### Crystals that contain lithium and their calculated Poisson's ratio and transverse speed of sound

For 16 crystals that contain lithium, the Poisson's ratio and transverse speed of sound given in the table were obtained from SevenNet-l3i5 calculations performed with SevenNet. Unlike the other columns, the mean atomic mass was obtained from the formula rather than from the calculations.

```
crystal      structure  Poisson's ratio  transverse speed of sound (km/s)  mean atomic mass (u)
Na3LiB4O8           P1             0.30                              3.10                  15.4
Na4LiF5           R-3m             0.27                              3.11                  19.4
Li2AlGaO4         C2/m             0.26                              4.32                  21.8
Li4AlGa3O8          P1             0.27                              3.57                  24.5
NaLiCu2O4          P-1             0.30                              2.74                  27.6
Li4NbZn3O8        R-3m             0.36                              2.49                  27.8
Li3Ag         P6_3/mmc             0.35                              1.64                  32.2
Li2NbSbO6          R-3             0.25                              4.21                  32.5
LiAlSn2O6           R3             0.27                              3.72                  36.7
NaLi2Rh3O6        C2/m             0.36                              2.66                  36.8
LiNi2Si       P6_3/mmc             0.32                              3.20                  38.1
Li2NbBiO6         P4/m             0.27                              3.41                  41.2
LiLaRu2O6       P4/mmm             0.41                              2.28                  44.4
LiPd              R-3m             0.34                              2.09                  56.7
LiPd           WC type             0.34                              2.01                  56.7
Sr4Li4AlSn3       P3m1             0.28                              1.95                  63.4
```

In general, a higher transverse speed of sound goes along with a lower Poisson's ratio in this set. This trend does not hold for every pair, however. Of NaLi2Rh3O6 and Sr4Li4AlSn3, NaLi2Rh3O6 has the higher transverse speed of sound (2.66 km/s against 1.95 km/s), yet its Poisson's ratio (0.36) is higher than that of Sr4Li4AlSn3 (0.28). The Poisson's ratio is highest for LiLaRu2O6 (0.41) and lowest for Li2NbSbO6 (0.25).